Each row of the table is one of 11 point defects in crystals that contain silicon, and the columns give the outward shift of the neighbours, maximum shift of a host atom and density of states near the Fermi level. These values were obtained by calculation with LDA in VASP.

| crystal | crystal structure | defect | mean outward shift of neighbours (Å) | max. shift of a host atom (Å) | DOS within 0.4 eV of the Fermi level (states/eV per atom) |
|---|---|---|---|---|---|
| Si2GeC | R3m | Ge vacancy, cell of 27 atoms | -0.35 | 0.51 | 0.16 |
| NbSi2 | I4/mmm | Nb vacancy, cell of 26 atoms | 0.04 | 0.08 | 0.45 |
| ZrHfTa2Si4 | Pmm2 | Ta-on-Zr antisite, cell of 32 atoms | -0.03 | 0.06 | 0.46 |
| Si7Ge6C | Cm | Ge vacancy (site 2 of 6), cell of 27 atoms | -0.57 | 1.99 | 0.20 |
| Si5Ge2C3 | R3m | C-on-Si antisite (site 5 of 5), cell of 30 atoms | -0.23 | 0.25 | 0.22 |
| HfTiW2Si4 | Pmm2 | Ti-on-Hf antisite, cell of 32 atoms | -0.04 | 0.06 | 0.51 |
| HfTiSi2 | Pmc2_1 | Hf vacancy (site 1 of 2), cell of 31 atoms | -0.08 | 0.13 | 0.42 |
| CoSi2 | fluorite | Si vacancy, cell of 23 atoms | 0.00 | 0.01 | 0.43 |
| Co3NiSi8 | Pm-3m | Si-on-Co antisite, cell of 24 atoms | 0.13 | 0.13 | 0.25 |
| TaSiC2 | P3m1 | C vacancy (site 4 of 6), cell of 35 atoms | 0.22 | 0.54 | 0.32 |
| PdPtSi2 | Pmn2_1 | Si-on-Pt antisite, +1.6% biaxial strain in the (001) plane, cell of 32 atoms | 0.01 | 0.16 | 0.29 |

Start by finding the ends of the range. The Ti-on-Hf antisite in HfTiW2Si4 has the highest density of states near the Fermi level in the table, 0.51 states/eV per atom, and the Ge vacancy in Si2GeC has the lowest density of states near the Fermi level, 0.16 states/eV per atom. In this table, density of states near the Fermi level and maximum shift of a host atom tend to pull against each other, with a higher density of states near the Fermi level in most cases pairing with a smaller maximum shift of a host atom. Not every pair follows this rule. The C vacancy in TaSiC2 has a higher density of states near the Fermi level than the C-on-Si antisite in Si5Ge2C3 (0.32 states/eV per atom against 0.22 states/eV per atom), yet its maximum shift of a host atom is larger: 0.54 Å against 0.25 Å. If we take only the crystals that contain germanium, there are 3 of them, and their mean density of states near the Fermi level is 0.19 states/eV per atom. The remaining ones come to 0.39 states/eV per atom.